### Calculated band gap and effective hole mass of crystals of space group P-3m1

For 6 crystals of space group P-3m1, the band gap and effective hole mass were calculated with LDA using SIESTA 5.4.2. The results are given in the table below.

| crystal | band gap (eV) | hole mass (mₑ) |
|---|---|---|
| ScInN2 | 0.6 | 0.409 |
| WMoSe4 | 0.8 | 0.952 |
| Y2Ge2Te5 | 0.9 | 0.420 |
| BaCa2Sb2 | 1.3 | 0.497 |
| Ba3Ta2PbO9 | 2.5 | 0.555 |
| Ba3SrTa2O9 | 3.3 | 1.478 |

Crystals with a larger effective hole mass generally had a larger band gap, although the trend was not strict. Compared with BaCa2Sb2, WMoSe4 had a larger effective hole mass (0.952 mₑ against 0.497 mₑ) but a smaller band gap (0.8 eV against 1.3 eV), contrary to the trend. The mean band gap was 2.4 eV among the 3 crystals that contain barium and 0.8 eV among those that did not. Calculations with LDA generally underestimate band gaps relative to measurement.